**The Poisson's ratio, transverse speed of sound, shear modulus and mean nearest-neighbour distance of crystals that contain selenium from calculation**

Below are the Poisson's ratio, transverse speed of sound, shear modulus and mean nearest-neighbour distance of 17 crystals that contain selenium, all calculated with r2SCAN using the unnamed plane-wave code.

| crystal | Poisson's ratio | transverse speed of sound (km/s) | shear modulus (GPa) | mean nearest-neighbour distance (Å) |
|---|---|---|---|---|
| Sn3PbSe4 (Pm-3m) | 0.263 | 2.15 | 30.3 | 3.028 |
| Pb3SeS2 (P-3m1) | 0.264 | 2.01 | 31.1 | 3.008 |
| ZrSe (NiAs type) | 0.257 | 3.19 | 71.8 | 2.754 |
| Zr6TeSe5 (P-62m) | 0.258 | 3.08 | 68.1 | 2.750 |
| Ba2AlOsSe6 (Fm-3m) | 0.340 | 1.94 | 23.8 | 2.710 |
| HgSe (wurtzite) | 0.378 | 1.30 | 13.3 | 2.676 |
| Hg6Se5S (R3) | 0.378 | 1.31 | 13.3 | 2.625 |
| Y3Au3Se4S2 (R3) | 0.368 | 1.48 | 14.3 | 2.622 |
| Li2In4Bi2Se3S (C2) | 0.304 | 1.68 | 15.5 | 2.604 |
| Cd5HgSe3S3 (P3m1) | 0.370 | 1.68 | 15.8 | 2.590 |
| InCuSe2 (P-4m2) | 0.333 | 2.03 | 23.3 | 2.473 |
| PdSe2 (Pa-3) | 0.421 | 1.47 | 15.3 | 2.466 |
| LiInCo4Se8 (F-43m) | 0.297 | 2.47 | 36.8 | 2.418 |
| FeRuSe4 (P2/m) | 0.210 | 3.55 | 94.4 | 2.396 |
| Zn2HgSeS2 (Cm) | 0.329 | 2.11 | 26.0 | 2.386 |
| FeCu3Se4 (P-43m) | 0.282 | 1.78 | 17.6 | 2.384 |
| ZnCu2PbSe2S2 (Fmm2) | 0.342 | 1.98 | 22.7 | 2.373 |

The highest Poisson's ratio in the table belongs to PdSe2 (0.421), the lowest to FeRuSe4 (0.210). Crystals with a higher shear modulus mostly have a lower Poisson's ratio. The tendency does not hold for Ba2AlOsSe6 and Li2In4Bi2Se3S. With 23.8 GPa against 15.5 GPa, Ba2AlOsSe6 has the higher shear modulus, but its Poisson's ratio, 0.340, is higher than that of Li2In4Bi2Se3S, 0.304.